## Crystals that contain nitrogen: elastic constant C44 and minimum optical phonon frequency

Here 10 crystals that contain nitrogen appear with their elastic constant C44 and minimum optical phonon frequency, each computed with PET-OMAD-S using UPET.

| crystal | structure | C44 (GPa) | min. optical phonon at Γ (cm⁻¹) |
|---|---|---|---|
| CaMg2BiN | P4/mmm | 52.65 | 68.13 |
| MgZn2N2 | P-3m1 | 73.86 | 145.38 |
| Hf2SN2 | P6_3/mmc | 77.21 | 50.94 |
| Al4PN3 | P-43m | 99.13 | 213.09 |
| TaNbN2 | P4/mmm | 110.68 | -272.59 |
| Y2ScAlN4 | R-3m | 112.87 | 102.11 |
| Zr2Ti2CN3 | R3m | 176.64 | 124.86 |
| TiTaNbN3 | P3m1 | 187.63 | 113.89 |
| TaNb4N5 | R-3m | 212.30 | 83.41 |
| TiMo3N4 | P-6m2 | 213.70 | 120.15 |

The minimum optical phonon frequency and the elastic constant C44 show no clear relation in this table. The minimum optical phonon frequency ranges from -272.59 cm⁻¹ for TaNbN2 to 213.09 cm⁻¹ for Al4PN3. Averaged over the 3 crystals that contain niobium, the minimum optical phonon frequency is -25.10 cm⁻¹. The remaining crystals average 117.81 cm⁻¹.

The table lists imaginary frequencies as negative numbers. Any negative value therefore tells us that the structure is unstable as given.